The density and formation energy of 10 crystals of three elements were calculated with SevenNet-0 in SevenNet and are gathered in the table that follows. No calculation lies behind the mean atomic mass, which is determined by the composition given in the formula.

<table>
<tr><th>crystal</th><th>structure</th><th>density (g/cm³)</th><th>formation energy (eV/atom)</th><th>mean atomic mass (u)</th></tr>
<tr><td>TiSiO4</td><td>P4_122</td><td>1.860</td><td>-2.936</td><td>23</td></tr>
<tr><td>Li8I7Cl</td><td>Fm-3m</td><td>3.886</td><td>-1.362</td><td>61</td></tr>
<tr><td>YScO3</td><td>R3</td><td>4.301</td><td>-3.485</td><td>36</td></tr>
<tr><td>YSc4N5</td><td>I4/m</td><td>4.613</td><td>-1.889</td><td>34</td></tr>
<tr><td>Cu2ICl</td><td>P3m1</td><td>5.068</td><td>-0.326</td><td>72</td></tr>
<tr><td>LuMn4Al8</td><td>I4/mmm</td><td>5.197</td><td>-0.361</td><td>47</td></tr>
<tr><td>BaSnO2</td><td>R3m</td><td>5.463</td><td>-1.841</td><td>72</td></tr>
<tr><td>ZrNbFe4</td><td>F-43m</td><td>8.088</td><td>-0.249</td><td>68</td></tr>
<tr><td>Nb6CoRh</td><td>P-4m2</td><td>8.809</td><td>-0.144</td><td>90</td></tr>
<tr><td>Mn6GaBi</td><td>P-6m2</td><td>9.021</td><td>0.250</td><td>76</td></tr>
</table>

Sorting the table by formation energy shows the density changing in the same direction in most cases, if not in all. Among the crystals that break the pattern are Li8I7Cl and YSc4N5, where a higher formation energy for Li8I7Cl (-1.362 eV/atom against -1.889 eV/atom) goes with a lower density (3.886 g/cm³ against 4.613 g/cm³). Another departure from the trend appears with Cu2ICl and BaSnO2. Although the formation energy of Cu2ICl is higher (-0.326 eV/atom compared with -1.841 eV/atom for BaSnO2), its density (5.068 g/cm³) is lower than that of BaSnO2 (5.463 g/cm³). The 3 crystals that contain oxygen have a mean formation energy of -2.754 eV/atom, while the remaining ones average -0.583 eV/atom. The formation energy ranges from -3.485 eV/atom for YScO3 to 0.250 eV/atom for Mn6GaBi.